Comparing maximum gap near the Fermi level and maximum atomic spin moment across point defects in crystals that contain silicon

This table lists the maximum gap near the Fermi level and maximum atomic spin moment of 13 point defects in crystals that contain silicon. The values were calculated with PBE0 in VASP 6.6.1. Before these calculations, all structures were relaxed with PBE.

<table>
<tr><th>crystal</th><th>crystal structure</th><th>defect</th><th>max. gap near the Fermi level (eV)</th><th>max. spin moment of an atom (μB)</th></tr>
<tr><td>ZrSiO4</td><td>I-4m2</td><td>Ta-doped, −3.6% biaxial strain in the (001) plane, cell of 30 atoms</td><td>3.68</td><td>0.668</td></tr>
<tr><td>Si2GeO6</td><td>C2</td><td>25% Al</td><td>4.96</td><td>0.249</td></tr>
<tr><td>Si3Sn</td><td>P3m1</td><td>P-doped, cell of 36 atoms</td><td>0.64</td><td>0.062</td></tr>
<tr><td>Si</td><td>I-43m</td><td>Ga-doped, cell of 46 atoms</td><td>1.40</td><td>0.110</td></tr>
<tr><td>Si3SnC4</td><td>P3m1</td><td>Sc-doped, +1.5% biaxial strain in the (0001) plane, cell of 32 atoms</td><td>2.13</td><td>0.135</td></tr>
<tr><td>Si3N4</td><td>I-43d</td><td>Si vacancy, cell of 27 atoms</td><td>3.08</td><td>0.527</td></tr>
<tr><td>Si5Ge7</td><td>Cm</td><td>Si vacancy (site 4 of 5), cell of 35 atoms</td><td>0.27</td><td>0.000</td></tr>
<tr><td>SiC</td><td>zinc blende</td><td>Ga-doped, cell of 32 atoms</td><td>2.07</td><td>0.073</td></tr>
<tr><td>TiSiC2</td><td>R3m</td><td>Nb-doped, cell of 28 atoms</td><td>1.90</td><td>0.121</td></tr>
<tr><td>Si3Ge3N8</td><td>Pm</td><td>Ge vacancy (site 1 of 3), cell of 27 atoms</td><td>2.07</td><td>0.725</td></tr>
<tr><td>TiSiO4</td><td>Cmmm</td><td>V-doped, cell of 24 atoms</td><td>3.40</td><td>0.939</td></tr>
<tr><td>Hf2SiGeO8</td><td>I-4</td><td>Ta-doped, cell of 24 atoms</td><td>3.65</td><td>0.770</td></tr>
<tr><td>SiC2N4</td><td>Pn-3m</td><td>Al-doped, cell of 28 atoms</td><td>4.05</td><td>0.211</td></tr>
</table>

- Crystals with a larger maximum gap near the Fermi level tend to have a larger maximum atomic spin moment as well. This is a general trend and not a strict rule.
- Comparing Si2GeO6 with 25% Al and V-doped TiSiO4 shows an exception. The maximum gap near the Fermi level is larger for Si2GeO6 with 25% Al (4.96 eV) than for V-doped TiSiO4 (3.40 eV). The maximum atomic spin moment, however, is smaller for Si2GeO6 with 25% Al (0.249 μB) than for V-doped TiSiO4 (0.939 μB).
- V-doped TiSiO4 has a maximum atomic spin moment of 0.939 μB. This is the largest maximum atomic spin moment in the table. The Si vacancy in Si5Ge7 has the smallest maximum atomic spin moment, at 0.000 μB.